### Crystals with the rock-salt structure: lattice parameter a and density

The table lists the lattice parameter a and density of 9 crystals with the rock-salt structure, calculated with r2SCAN in VASP 6.6.1. The mean atomic mass depends only on the formula and is therefore not a calculated result.

```json
[
  {"crystal": "AgBr", "a (Å)": 5.78, "density (g/cm³)": 6.45, "mean atomic mass (u)": 93.9},
  {"crystal": "HfSi", "a (Å)": 5.34, "density (g/cm³)": 9.01, "mean atomic mass (u)": 103.3},
  {"crystal": "DyAs", "a (Å)": 5.83, "density (g/cm³)": 7.97, "mean atomic mass (u)": 118.7},
  {"crystal": "ScCu", "a (Å)": 5.35, "density (g/cm³)": 4.70, "mean atomic mass (u)": 54.3},
  {"crystal": "InAs", "a (Å)": 5.69, "density (g/cm³)": 6.85, "mean atomic mass (u)": 94.9},
  {"crystal": "LiH", "a (Å)": 3.99, "density (g/cm³)": 0.83, "mean atomic mass (u)": 4.0},
  {"crystal": "ZrC", "a (Å)": 4.71, "density (g/cm³)": 6.55, "mean atomic mass (u)": 51.6},
  {"crystal": "ZnO", "a (Å)": 4.28, "density (g/cm³)": 6.92, "mean atomic mass (u)": 40.7},
  {"crystal": "WC", "a (Å)": 4.37, "density (g/cm³)": 15.58, "mean atomic mass (u)": 97.9}
]
```

For most crystals in the table, a larger lattice parameter a corresponds to a higher mean atomic mass. One exception is AgBr. Its lattice parameter a is larger than that of HfSi (5.78 Å against 5.34 Å), but its mean atomic mass, 93.9 u, is lower than that of HfSi, 103.3 u. With 5.83 Å, DyAs has the largest lattice parameter a in the table, while LiH has the smallest, 3.99 Å.